## A comparison of density of states near the Fermi level, mean nearest-neighbour distance and formation energy across crystals of space group Amm2

The density of states near the Fermi level, mean nearest-neighbour distance and formation energy shown below were computed for 10 crystals of space group Amm2 using r2SCAN in VASP 6.6.1.

\begin{tabular}{lrrr}
\hline
crystal & DOS within 0.2 eV of the Fermi level (states/eV per atom) & mean nearest-neighbour distance (Å) & formation energy (eV/atom) \\
\hline
Hf2Ta3N5 & 0.46 & 2.234 & -1.415 \\
K2TaBiO6 & 0.20 & 2.155 & -2.082 \\
Ta3V2N5 & 0.07 & 2.156 & -1.310 \\
TiWSi4 & 0.53 & 2.545 & -0.167 \\
TiTaAl3Co & 0.40 & 2.633 & -0.349 \\
ZrNbAu2 & 1.06 & 2.851 & -0.245 \\
IrRu5WMo & 0.80 & 2.681 & -0.146 \\
RuWO5 & 0.24 & 1.880 & -1.710 \\
GaCu4Ag2Sn & 0.25 & 2.602 & 0.048 \\
La2Cd3Pt3 & 0.55 & 2.906 & -0.701 \\
\hline
\end{tabular}

The largest mean nearest-neighbour distance in the table belongs to La2Cd3Pt3 (2.906 Å), and the smallest to RuWO5 (1.880 Å). In most cases, a crystal with a larger mean nearest-neighbour distance than another also has a higher density of states near the Fermi level. An example of an exception is provided by Ta3V2N5 and RuWO5. The mean nearest-neighbour distance is larger for Ta3V2N5 (2.156 Å) than for RuWO5 (1.880 Å), but the density of states near the Fermi level is lower for Ta3V2N5, at 0.07 states/eV per atom against 0.24 states/eV per atom.